# Table of elastic constant C12, band gap and lattice parameter a for a set of crystals of space group Fd-3m that contain sulfur

Calculations with PBEsol in VASP have now been completed for 7 crystals of space group Fd-3m that contain sulfur, and the table presents the resulting elastic constant C12, band gap and lattice parameter a.

```
crystal  C12 (GPa)  band gap (eV)    a (Å)
CsAlS2          37           1.88  10.1128
SnS2            29           1.06  10.3538
HfS2            31           0.41  10.1903
ZrS2            29           0.28  10.2949
WS2             51           0.00   9.3060
TiS2            38           0.00   9.6118
Pt3S4          110           0.00   9.9384
```

The table shows a tendency for band gap and lattice parameter a to increase together, though not without exceptions. CsAlS2 and ZrS2 form an exception: the larger band gap belongs to CsAlS2 (1.88 eV, compared with 0.28 eV), whereas its lattice parameter a (10.1128 Å) is smaller than that of ZrS2 (10.2949 Å). The band gap increases steadily along the series TiS2 0.00 eV, ZrS2 0.28 eV, HfS2 0.41 eV, in which one element is replaced by the next heavier member of its group.

It is generally the case that PBEsol gives band gaps smaller than those measured.